# A look at electron affinity and ionisation energy across sheets that contain sulfur

We calculated electron affinity and ionisation energy for 11 sheets that contain sulfur with LDA, using GPAW, and put the results in the table below. The structures themselves were relaxed beforehand with r2SCAN+rVV10.

| crystal | form | electron affinity (eV) | ionisation energy (eV) |
|---|---|---|---|
| Sn2SeS | single layer | 3.6 | 4.793 |
| W2Te3S | single layer | 4.0 | 5.062 |
| MgSnP2S6 | single layer | 4.0 | 5.843 |
| GeSnSeS | 2 layers | 4.2 | 5.053 |
| WS2 | 5 layers | 4.3 | 5.366 |
| SnPS3 | 3 layers | 4.5 | 5.909 |
| PdS2 | single layer | 4.7 | 5.779 |
| CoSbS3 | single layer | 5.1 | 5.370 |
| CoPS3 | 2 layers | 5.1 | 5.128 |
| Sc2Ge2S5 | single layer | 5.4 | 6.318 |
| Hf2TiS6 | single layer | 5.7 | 6.361 |

Of all the crystals listed, Hf2TiS6 comes out with the largest electron affinity, 5.7 eV, while Sn2SeS has the smallest, 3.6 eV. There's a general trend here: the larger the electron affinity, the higher the ionisation energy, more or less. One exception is CoPS3 against MgSnP2S6: CoPS3 has the larger electron affinity (5.1 eV versus 4.0 eV), but its ionisation energy is lower, 5.128 eV versus 5.843 eV.